Table of mean nearest-neighbour distance and band gap for crystals that contain boron

For 10 crystals that contain boron, the mean nearest-neighbour distance and band gap were calculated with r2SCAN, using the unnamed code, and are collected in the table below. Of the listed quantities, the mean atomic mass is the one that does not depend on the calculations, since the formula determines it.

| crystal | structure | mean nearest-neighbour distance (Å) | band gap (eV) | mean atomic mass (u) |
|---|---|---|---|---|
| HfNbB4 | P6/mmm | 2.0260 | 0.00 | 52 |
| Ti6BC3 | Amm2 | 2.1565 | 0.00 | 33 |
| GaInBN3 | I4mm | 1.8279 | 0.00 | 40 |
| Ti3AlB | Pm-3m | 2.3046 | 0.00 | 36 |
| BSb | zinc blende | 2.2727 | 0.86 | 66 |
| Ca3BN3 | P4/mmm | 1.8980 | 0.89 | 25 |
| AgSnBO4 | I-4 | 1.6681 | 1.14 | 43 |
| ScAlB2N4 | P3m1 | 1.6675 | 2.32 | 19 |
| ScGaBN3 | P3m1 | 1.7827 | 2.49 | 28 |
| AlB2N3 | R3 | 1.6171 | 5.55 | 15 |

As a tendency, a larger mean nearest-neighbour distance goes with a smaller band gap. A few crystals may depart from it. Not every pair follows the tendency. BSb has the larger mean nearest-neighbour distance (2.2727 Å, compared with 1.8279 Å for GaInBN3), yet its band gap is larger (0.86 eV, compared with 0.00 eV). Averaged over the 3 crystals that contain aluminium, the band gap comes to 2.62 eV, compared with 0.77 eV for the rest.

The calculations say nothing about whether all of these crystals can be made. Some of them have so far only been described on paper.